Table of minimum optical phonon frequency, maximum zone-centre phonon frequency without LO shift and formation energy for crystals of space group R-3m

This table lists the minimum optical phonon frequency, maximum zone-centre phonon frequency without LO shift and formation energy of 9 crystals of space group R-3m, calculated with PBE+D3(BJ) in CP2K.

```
crystal,min. optical phonon at Γ (cm⁻¹),"max. phonon at Γ, no LO shift (cm⁻¹)",formation energy (eV/atom)
BaCaO2,-180,533.3,-2.1148
LiSbO2,-160,417.0,-1.2573
ZnPb3S4,-125,251.8,-0.6143
Ca2Hg3Sn,-39,164.9,-0.4061
RbBiO2,38,384.4,-1.3202
Sb2Te3,53,167.2,-0.1257
KBiO2,61,395.0,-1.3740
AgBiS2,73,251.1,-0.3581
AgSbS2,79,250.4,-0.2579
```

The highest formation energy in the table belongs to Sb2Te3, at -0.1257 eV/atom, and the lowest formation energy belongs to BaCaO2, at -2.1148 eV/atom. On the whole, a higher formation energy goes along with a lower maximum zone-centre phonon frequency without LO shift in this table. AgSbS2 and Ca2Hg3Sn go against the trend. With -0.2579 eV/atom against -0.4061 eV/atom, AgSbS2 has the higher formation energy, yet its maximum zone-centre phonon frequency without LO shift of 250.4 cm⁻¹ is higher than the 164.9 cm⁻¹ of Ca2Hg3Sn. The 4 crystals that contain oxygen have a mean formation energy of -1.5166 eV/atom, the others one of -0.3524 eV/atom. Where you see a negative value in the phonon table, read it as an imaginary frequency. Any such mode tells us this form of the structure is not stable.